# Crystals with the zinc-blende structure: calculated lattice parameter a, band gap and formation energy

For this exercise we took 8 crystals with the zinc-blende structure and calculated their lattice parameter a, band gap and formation energy with PBE+D3, using CP2K 2026.2. The results are in the table.

| crystal | a (Å) | band gap (eV) | formation energy (eV/atom) |
|---|---|---|---|
| SrO | 5.596 | 2.5 | -2.613 |
| SiC | 4.360 | 1.4 | -0.266 |
| BiTe | 7.186 | 0.0 | 0.227 |
| LuS | 5.926 | 0.0 | -1.595 |
| AlSb | 6.199 | 1.3 | -0.161 |
| NaSb | 6.870 | 0.0 | 0.644 |
| CsCl | 7.813 | 4.2 | -2.031 |
| GaN | 4.542 | 1.6 | -0.568 |

The formation energy and the band gap tended to move in opposite directions. Crystals whose formation energy was higher mostly had a band gap that was smaller. The trend did not hold for every pair. SiC had the higher formation energy (-0.266 eV/atom against -1.595 eV/atom), yet its band gap (1.4 eV) was larger than that of LuS (0.0 eV).